Calculations with PBE in GPAW 26.7.0 give the density and volume per atom for the 8 crystals of space group P-6m2 in the table below. The mean atomic mass is fixed by the composition, so it is given here without any calculation.

| crystal | density (g/cm³) | volume per atom (Å³) | mean atomic mass (u) |
|---|---|---|---|
| La2Be3P4 | 3.53 | 22.41 | 48 |
| ZrIn2S2N2 | 5.41 | 18.10 | 59 |
| ScZn2Se3F | 5.71 | 17.92 | 62 |
| Cd2SeS | 6.23 | 22.40 | 84 |
| Al3Cu3Rh2 | 6.74 | 14.69 | 60 |
| CuAgSn2 | 7.88 | 21.54 | 102 |
| TaCr5N6 | 8.42 | 8.63 | 44 |
| Ru5Mo | 11.82 | 14.08 | 100 |

In most of the table, the volume per atom falls as the density rises, so that a higher density tends to come with a smaller volume per atom. Cd2SeS and ZrIn2S2N2 go against the tendency. Although the density of Cd2SeS is higher (6.23 g/cm³ versus 5.41 g/cm³), its volume per atom is larger than that of ZrIn2S2N2 (22.40 Å³ versus 18.10 Å³).

Density is mean atomic mass over volume per atom. In Cd2SeS the atoms occupy more room than in ZrIn2S2N2, but they are heavier on average, 84 u versus 59 u, and that is what makes Cd2SeS the denser crystal. The volume per atom is largest for La2Be3P4, at 22.41 Å³, and smallest for TaCr5N6, at 8.63 Å³. Densities from PBE are usually slightly too low, because the volumes come out slightly larger than measured.